Crystals of space group Cm: band gaps

I ran B3LYP calculations in the unnamed plane-wave code on 10 crystals of space group Cm, and the table below collects their band gaps. All calculations start from structures relaxed with PBE. I took the mean atomic mass from the formula, not from the calculations.

| crystal | band gap (eV) | mean atomic mass (u) |
|---|---|---|
| Ge2Bi2Te5 | 0.64 | 133.5 |
| Sc2Ge2Te5 | 1.79 | 97.0 |
| AlGa2InSe6 | 1.42 | 75.5 |
| Ga2In3As2P3 | 1.09 | 72.7 |
| HfCdO3 | 3.92 | 67.8 |
| CdSnO3 | 0.43 | 55.8 |
| AlGa2InS6 | 2.29 | 47.4 |
| Al3Ga2As2P3 | 2.83 | 46.3 |
| Ga3InO6 | 3.68 | 42.0 |
| AlGa2InO6 | 4.19 | 37.7 |

The band gap and the mean atomic mass tend to move in opposite directions in this table. I note an exception in Sc2Ge2Te5 and CdSnO3. The band gap is 1.79 eV for Sc2Ge2Te5 and 0.43 eV for CdSnO3, and the mean atomic mass is 97.0 u and 55.8 u, so the mean atomic mass of Sc2Ge2Te5 is higher. For band gap, the range runs from 0.43 eV for CdSnO3 up to 4.19 eV for AlGa2InO6.